Crystals that contain gallium: formation energy and mean nearest-neighbour distance

The table lists the formation energy and mean nearest-neighbour distance of 11 crystals that contain gallium, all calculated with HSE06 in VASP.

```
crystal         structure  formation energy (eV/atom)  mean nearest-neighbour distance (Å)
GaB3N4              P-43m                     -0.7992                               1.6442
V2GaInO8              P-1                     -2.1160                               1.7863
V2GaInO8               P2                     -2.0995                               1.8067
Al3GaO6                R3                     -2.8827                               1.8659
TaGaO4               P2/c                     -2.5617                               1.9289
Ga4SbP3            P6_3mc                     -0.3906                               2.4040
GaInP2               P3m1                     -0.3714                               2.4144
Al8Ga2Sb5AsP4          C2                     -0.3987                               2.4790
AlGa2Cd3As3Se3         Cm                     -0.6028                               2.5003
GaInCd4Ag2Se8        Amm2                     -0.6598                               2.5650
Ga6Mo               Fm-3m                      0.0978                               2.7563
```

The mean nearest-neighbour distance and the formation energy tend to move together. Where the mean nearest-neighbour distance is larger, the formation energy is mostly higher too. An exception appears between Al3GaO6 (mean nearest-neighbour distance 1.8659 Å, formation energy -2.8827 eV/atom) and GaB3N4 (mean nearest-neighbour distance 1.6442 Å, formation energy -0.7992 eV/atom). The mean nearest-neighbour distance is larger for Al3GaO6, but its formation energy is lower.